Table of elastic constant C44, density and bulk modulus for crystals of space group P3m1

We now look at 8 crystals of space group P3m1. Their elastic constant C44, density and bulk modulus, as given below, come from GFN1-xTB calculations carried out in tblite 0.8.0.

```
crystal     C44 (GPa)  density (g/cm³)  bulk modulus (GPa)
TiSi4C5            69            3.239               192.2
Si4GeSnC2          33            3.926                97.7
AlIn2P3            24            3.930                67.7
Si4SnC3            52            3.999               136.7
AlGa2In3P6         24            4.013                69.8
Ga2AsP             28            4.396                63.2
TaSi5C6            75            4.650               187.8
Ga3AlAs4           22            4.750                54.5
```

The highest elastic constant C44 in the table belongs to TaSi5C6 (75 GPa). The lowest elastic constant C44 belongs to Ga3AlAs4 (22 GPa). Crystals with a higher bulk modulus mostly have a higher elastic constant C44 as well, although this is a tendency rather than a strict rule. Not every pair follows this. Although AlGa2In3P6 has a higher bulk modulus than Ga2AsP (69.8 GPa against 63.2 GPa), its elastic constant C44 is lower (24 GPa against 28 GPa). The 4 crystals that contain carbon have a mean elastic constant C44 of 57 GPa, while the others have a mean of 24 GPa.